# Table of work function and surface energy for films with (001) faces

Listed here are the work function and surface energy of 9 films with (001) faces. All values were obtained from PBE calculations run in the unnamed code.

\begin{tabular}{lrrrr}
\hline
crystal & crystal structure & film & work function (eV) & surface energy (J/m²) \\
\hline
HfN(001) & rock salt & 18.2 Å & 2.29 & 1.4 \\
MnTe2(001) & Fd-3m & 5.5 Å & 4.93 & 0.3 \\
RuSi(001) & P2\_13 & 7.1 Å & 4.68 & 2.1 \\
Ta2C(001) & Fd-3m & 4.4 Å & 3.93 & 2.3 \\
YbS(001) & rock salt & 8.5 Å & 2.47 & 0.6 \\
Ca2InN(001) & Cmcm & 5.0 Å & 2.97 & 0.5 \\
PdTe2(001) & Pa-3 & 16.7 Å & 4.67 & 0.2 \\
NaTl(001) & Fd-3m & 9.6 Å & 2.89 & 0.4 \\
Zr3HfO8(001) & Immm & 3.5 Å & 5.72 & 1.8 \\
\hline
\end{tabular}

Of all entries, Ta2C(001) has the highest surface energy, at 2.3 J/m², while PdTe2(001) has the lowest surface energy, at 0.2 J/m². The values of work function show no clear dependence on surface energy here.